# Computed density of states near the Fermi level and volume per atom for crystals of space group P3m1 that contain phosphorus

The density of states near the Fermi level and volume per atom reported here for 7 crystals of space group P3m1 that contain phosphorus are calculated values. They were obtained with CP2K, using PBE+D3(BJ). The mean atomic mass is not a calculated quantity. It follows directly from the chemical formula.

```
crystal    DOS within 0.2 eV of the Fermi level (states/eV per atom)  volume per atom (Å³)  mean atomic mass (u)
Cu2PI                                                           0.65                 21.64                  71.2
GaSbP2                                                          0.36                 24.23                  63.4
Al2PN                                                           0.26                 14.87                  24.7
GaSb2AsP2                                                       0.25                 27.41                  75.0
In3AsPN                                                         0.12                 23.29                  77.4
Hg2PI                                                           0.06                 32.22                 139.8
In4Sb3P                                                         0.06                 32.88                 106.9
```

In general, a higher density of states near the Fermi level is accompanied by a lower mean atomic mass. One deviation from the trend is found when Cu2PI is compared with Al2PN: with a higher density of states near the Fermi level (0.65 states/eV per atom against 0.26 states/eV per atom), Cu2PI nevertheless has a mean atomic mass that is higher (71.2 u against 24.7 u).